Calculated density of states near the Fermi level and work function of films that contain carbon

For this exercise we took 7 films that contain carbon and calculated their density of states near the Fermi level and work function with BLYP, using SIESTA. The results are in the table. The structures used here came from an earlier relaxation with PBE.

```
crystal        crystal structure                    film  DOS within 0.2 eV of the Fermi level (states/eV per atom)  work function (eV)
HfTaC2(110)               P4/mmm                   4.6 Å                                                      0.283               2.634
NbVC2(10-10)                R-3m                   4.4 Å                                                      0.529               3.892
NbWCN(11-20)                P3m1                   7.4 Å                                                      0.572               3.664
Mo5P4C(10-10)                  –  14 Å, C at the surface                                                      0.584               3.740
TaVC2(11-20)                R-3m                   4.6 Å                                                      0.618               3.605
Mo2C(010)                   Pbcn                  12.1 Å                                                      0.649               3.473
Nb2CS(010)                  Imm2                   7.9 Å                                                      0.693               3.757
```

The work function was largest for NbVC2(10-10) at 3.892 eV and smallest for HfTaC2(110) at 2.634 eV. Sorting the crystals by work function did not put the density of states near the Fermi level in any clear order. We split the table into two groups. The 3 crystals that contain niobium had a mean work function of 3.771 eV, and the rest had a mean of 3.363 eV.